Table of computed minimum direct gap and ionisation energy for single layers

This table collects the calculated minimum direct gap and ionisation energy of 7 single layers. GPAW serves for all calculations, which use PBEsol.

| crystal | minimum direct gap (eV) | ionisation energy (eV) |
|---|---|---|
| Ga2Te2Se | 0.690 | 4.668 |
| SiP | 1.789 | 5.784 |
| Li3AlGa2S6 | 2.642 | 7.004 |
| MgHgBr4 | 2.249 | 6.897 |
| MgZnBr4 | 3.652 | 7.122 |
| MgCdBr4 | 3.489 | 7.136 |
| GeSnPCl | 1.271 | 5.524 |

The minimum direct gap and the ionisation energy follow a common trend: where the minimum direct gap is larger, the ionisation energy is usually higher too. Compared with MgCdBr4, MgZnBr4 has a larger minimum direct gap (3.652 eV against 3.489 eV), yet a lower ionisation energy (7.122 eV against 7.136 eV), contrary to the trend. Of all entries, MgCdBr4 shows the highest ionisation energy, at 7.136 eV, while Ga2Te2Se shows the lowest ionisation energy, at 4.668 eV. For the 3 entries that contain bromine, the average ionisation energy comes to 7.052 eV, while the remaining entries average 5.745 eV.